For this exercise, the refractive index, band gap and transverse speed of sound of 10 crystals that contain yttrium were calculated with r2SCAN, using the unnamed code, and collected in the table below.

\begin{tabular}{lrrrr}
\hline
crystal & structure & long-wavelength refractive index & band gap (eV) & transverse speed of sound (km/s) \\
\hline
YIn2N3 & P-3m1 & 2.903 & 1.365 & 3.587 \\
Y2O3 & P-3m1 & 2.028 & 4.687 & 3.056 \\
LuYAl2O6 & Imm2 & 1.979 & 5.133 & 4.000 \\
YGa2N3 & P-3m1 & 2.904 & 1.584 & 3.563 \\
Y2Au2SO3 & Pm & 2.331 & 2.672 & 1.585 \\
YSc4InN6 & Cm & 2.962 & 1.048 & 5.029 \\
LaYAl2O6 & Imm2 & 2.037 & 4.673 & 4.545 \\
Y2O3 & R-3c & 1.965 & 5.057 & 3.602 \\
Y2S3 & P-3m1 & 2.511 & 2.172 & 2.074 \\
YNbO4 & C2/c & 2.114 & 4.150 & 3.388 \\
\hline
\end{tabular}

In this table, the band gap and the transverse speed of sound showed no clear relation to each other.